**The surface energy and mean nearest-neighbour distance of films with (10-10) faces**

In the table, 14 films with (10-10) faces appear with their surface energy and mean nearest-neighbour distance. Each value was calculated with PET-OMat-S in UPET.

| crystal | crystal structure | film | surface energy (J/m²) | mean nearest-neighbour distance (Å) |
|---|---|---|---|---|
| K3P(10-10) | P6_3/mmc | 9.9 Å | 0.3 | 3.13 |
| Pb3Te2Se(10-10) | P-3m1 | 15.5 Å | 0.3 | 3.04 |
| Ba2SrPt3Sb3(10-10) | R32 | 6.8 Å | 0.6 | 2.83 |
| GaSb(10-10) | wurtzite | 11.2 Å | 0.4 | 2.66 |
| NiCuTe2(10-10) | P-3m1 | 14.3 Å | 0.4 | 2.62 |
| NbW2(10-10) | P-3m1 | 7.8 Å | 3.3 | 2.61 |
| Cu5W(10-10) | P6_322 | 11.7 Å | 2.1 | 2.52 |
| Ni3Sn(10-10) | P6_3/mmc | 9.1 Å | 1.3 | 2.51 |
| Fe2Ni(10-10) | P-3m1 | 3.5 Å | 2.3 | 2.30 |
| Ti4Al2CN(10-10) | P-3m1 | 13.0 Å | 2.4 | 2.25 |
| Ta2C(10-10) | CdI2 type | 13.4 Å | 3.2 | 2.17 |
| Ta2N(10-10) | CdI2 type | 10.8 Å | 2.7 | 2.14 |
| ZrTi2N3(10-10) | P-3m1 | 5.4 Å | 2.5 | 1.96 |
| VInC2(10-10) | P6_3mc | 8.9 Å | 1.4 | 1.95 |

The table showed a tendency for the surface energy to be lower in crystals whose mean nearest-neighbour distance was larger. Comparing NbW2(10-10) with VInC2(10-10) gave a counterexample. The mean nearest-neighbour distance of NbW2(10-10), 2.61 Å, was larger than that of VInC2(10-10), 1.95 Å, whereas its surface energy, 3.3 J/m², was higher than the 1.4 J/m² found for VInC2(10-10). For the 3 entries that contain nitrogen, the mean surface energy came to 2.5 J/m², whereas the other entries gave 1.4 J/m². Although their mean nearest-neighbour distances were close (2.62 Å for NiCuTe2(10-10), 2.61 Å for NbW2(10-10)), the surface energies differed clearly: 0.4 J/m² against 3.3 J/m².